### Calculated maximum atomic spin moment and density of states near the Fermi level for films that contain germanium

For 7 films that contain germanium, we calculated the maximum atomic spin moment and density of states near the Fermi level with LDA, using CP2K. The results are collected in the table that follows. These calculations start from structures that had already been relaxed, using PBEsol rather than the method applied here.

```
crystal          crystal structure                    film  max. spin moment of an atom (μB)  DOS within 0.2 eV of the Fermi level (states/eV per atom)
MgMn2InGe2(100)                  –  8 Å, In at the surface                             3.341                                                       0.59
MnNi2Ge(110)               Heusler                   8.1 Å                             4.129                                                       0.62
MgMnGe(100)                 P4/nmm                   9.6 Å                             3.292                                                       0.73
MnGe(001)                    P2_13                   7.0 Å                             3.338                                                       0.73
CaMn2Ge2(100)               I4/mmm                   5.9 Å                             3.340                                                       0.78
MnAlGe(100)                 P4/nmm                   5.8 Å                             2.959                                                       0.84
Fe3Ge(111)              Cu3Au type                   4.1 Å                             2.479                                                       1.15
```

- The maximum atomic spin moment ranges from 2.479 μB for Fe3Ge(111) up to 4.129 μB for MnNi2Ge(110).
- Crystals with a higher density of states near the Fermi level tend to have a smaller maximum atomic spin moment.
- One exception is CaMn2Ge2(100). Its density of states near the Fermi level of 0.78 states/eV per atom is higher than the 0.73 states/eV per atom of MgMnGe(100), but its maximum atomic spin moment, at 3.340 μB, is larger than that of MgMnGe(100), at 3.292 μB.